A table of Drude plasma energy and maximum atomic spin moment for crystals of space group R3m

This table gives calculated values of Drude plasma energy and maximum atomic spin moment for 10 crystals of space group R3m. The calculations were done with PBE in VASP 6.6.1.

\begin{tabular}{lrr}
\hline
crystal & Drude plasma energy (eV) & max. spin moment of an atom (μB) \\
\hline
Ti2AlCo & 2.893 & 0.35 \\
Al2CoCu & 5.469 & 1.03 \\
Al3CoAg & 6.138 & 1.07 \\
AlCoCu2 & 5.132 & 1.16 \\
Al2CoNi & 5.153 & 1.31 \\
Co2Cu2Ag & 6.405 & 1.73 \\
Co2Cu2Pt & 6.079 & 1.75 \\
CoNi2Pt & 6.147 & 1.83 \\
TiCrCN & 4.915 & 2.03 \\
NbCrCN & 4.227 & 2.09 \\
\hline
\end{tabular}

Of the crystals in the table, Co2Cu2Ag has the highest Drude plasma energy, at 6.405 eV, and Ti2AlCo has the lowest, at 2.893 eV. Knowing the Drude plasma energy of a crystal in this table tells us little about its maximum atomic spin moment.